Computed distance to the site's neighbours, maximum gap near the Fermi level and change in volume per atom for a set of indium-doped crystals

The following data cover 12 indium-doped crystals. For each crystal they give the distance to the site's neighbours, maximum gap near the Fermi level and change in volume per atom, calculated with r2SCAN+D4 in the unnamed plane-wave code.

```
crystal     crystal structure                      defect  mean distance to neighbours (Å)  max. gap near the Fermi level (eV)  change in volume (%)
Zn7TeSe2S4                R3m  In-doped, cell of 42 atoms                             2.70                                0.47                  2.06
AlGaBAs3                 P3m1  In-doped, cell of 54 atoms                             2.53                                0.47                  0.99
Zn3Cd2Se4S                R3m  In-doped, cell of 40 atoms                             2.60                                1.07                  0.96
ZnAg2SiS4                  Pc  In-doped, cell of 32 atoms                             2.63                                1.18                  2.18
Ga7As3P4                   R3  In-doped, cell of 28 atoms                             2.54                                1.65                  1.72
SiC                    P6_3mc  In-doped, cell of 32 atoms                             2.11                                1.99                  3.18
SiSe2                    Ibam  In-doped, cell of 48 atoms                             2.58                                2.11                  0.75
AlAg2BS4                  I-4  In-doped, cell of 40 atoms                             2.43                                2.37                  4.00
Cs2TeCl6                Fm-3m  In-doped, cell of 36 atoms                             2.53                                2.87                 -1.48
ZnSiN2                 Pna2_1  In-doped, cell of 32 atoms                             2.21                                3.27                  3.06
SiS2                    I-42d  In-doped, cell of 48 atoms                             2.45                                3.29                  1.30
Mg2ZnO3                 P-3m1  In-doped, cell of 54 atoms                             2.19                                3.61                  2.47
```

Across the table, the distance to the site's neighbours is largest for In-doped Zn7TeSe2S4 and smallest for In-doped SiC. The two values are 2.70 Å and 2.11 Å. The data show a tendency for the distance to the site's neighbours and the maximum gap near the Fermi level to move in opposite directions. A crystal with a larger distance to the site's neighbours mostly has a smaller maximum gap near the Fermi level. In-doped SiS2 runs against this tendency when compared with In-doped SiC. Its distance to the site's neighbours is larger, with 2.45 Å as opposed to 2.11 Å. Its maximum gap near the Fermi level, however, is larger, with 3.29 eV as opposed to 1.99 eV. In-doped ZnAg2SiS4 likewise breaks the pattern relative to In-doped AlGaBAs3. It has the larger distance to the site's neighbours of the two, 2.63 Å compared with 2.53 Å. Its maximum gap near the Fermi level is nonetheless larger, 1.18 eV compared with 0.47 eV. A mean distance to the site's neighbours of 2.63 Å is found for the 3 crystals that contain selenium. The other crystals give a mean of 2.40 Å.